## Crystals that contain germanium: calculated effective hole mass, mean nearest-neighbour distance and density

The table below gives the effective hole mass, mean nearest-neighbour distance and density for 10 crystals that contain germanium, all of them calculated with PBE in VASP.

```
crystal,hole mass (mₑ),mean nearest-neighbour distance (Å),density (g/cm³)
Ge4Te3Se (R3m),0.1,2.744,5.74
GePbCl4 (Pmn2_1),2.2,2.644,3.64
GeSnSb4S8 (P1),0.7,2.455,3.78
ZnAg2GeS4 (I-42m),0.3,2.355,4.54
GeSn3Bi4O14 (R-3m),2.5,2.106,8.22
Mg2ZnGeO4 (P4mm),1.5,2.102,4.35
GeSnC2 (P6_3mc),0.3,2.045,6.24
Zn2GeSnN4 (Pc),0.3,1.969,6.12
HfGeO4 (Pnc2),1.7,1.894,8.01
HfSi2GeO8 (P3m1),1.8,1.666,2.84
```

I find the largest mean nearest-neighbour distance for Ge4Te3Se (2.744 Å) and the smallest mean nearest-neighbour distance for HfSi2GeO8 (1.666 Å). The mean nearest-neighbour distance and the effective hole mass show no consistent relation across these crystals. A similar mean nearest-neighbour distance does not imply a similar effective hole mass here. The mean nearest-neighbour distance of GeSn3Bi4O14 is 2.106 Å and that of Mg2ZnGeO4 is 2.102 Å, but their effective hole masses are 2.5 mₑ and 1.5 mₑ.